The table below lists the ionisation energy, electron affinity and minimum direct gap of 7 films that contain sodium, all calculated with r2SCAN in VASP. Each crystal structure was first relaxed with PBEsol, and the calculations started from these geometries.

```
crystal        crystal structure                    film  ionisation energy (eV)  electron affinity (eV)  minimum direct gap (eV)
K2Na3Cl5(001)                  –  14 Å, K at the surface                     5.8                   0.368                      5.5
NaMgF3(100)                 Pnma                   8.2 Å                     8.5                   1.747                      6.8
NaAgCl2(110)              P4/mmm                  11.0 Å                     5.2                   3.192                      3.2
Na3PS4(001)                    –  14 Å, S at the surface                     6.0                   3.150                      2.9
Na4SnS4(001)             P-42_1c                  10.4 Å                     6.2                   3.555                      2.6
Na3Sb(0001)             P6_3/mmc                  14.2 Å                     2.9                   1.851                      1.0
Na2O(111)           antifluorite                  19.2 Å                     3.2                   1.060                      2.1
```

No crystal in the table exceeds Na4SnS4(001) in electron affinity (3.555 eV), and none falls below K2Na3Cl5(001) (0.368 eV). We looked for a link between the electron affinity and the minimum direct gap in this table and found none that is clear.